The table lists the Fermi velocity and density of states near the Fermi level of 7 crystals that contain aluminium, calculated with revTPSS in VASP. The geometries come from an earlier relaxation with r2SCAN. The mean atomic mass requires no calculation beyond the formula, so it is not a computed result.

| crystal | structure | mean Fermi velocity (×10⁵ m/s) | DOS within 0.2 eV of the Fermi level (states/eV per atom) | mean atomic mass (u) |
|---|---|---|---|---|
| Ti2AlCu | Cmmm | 3.0 | 1.03 | 47 |
| AlCoCuW | P4mm | 3.8 | 0.54 | 83 |
| AlCo | CsCl type | 3.1 | 0.44 | 43 |
| TaAl | Cmmm | 5.7 | 0.36 | 104 |
| AlCu | R-3m | 9.5 | 0.30 | 45 |
| AlGaSbN | Pmm2 | 7.8 | 0.30 | 58 |
| NbAlSiC | R3m | 5.9 | 0.28 | 40 |

Of the crystals in the table, AlCu has the highest Fermi velocity at 9.5 ×10⁵ m/s, and Ti2AlCu has the lowest, at 3.0 ×10⁵ m/s. Crystals with a higher density of states near the Fermi level tend to have a lower Fermi velocity. The trend does not hold everywhere. Compared with NbAlSiC, AlCu has a higher density of states near the Fermi level (0.30 states/eV per atom against 0.28 states/eV per atom), but its Fermi velocity is higher (9.5 ×10⁵ m/s against 5.9 ×10⁵ m/s).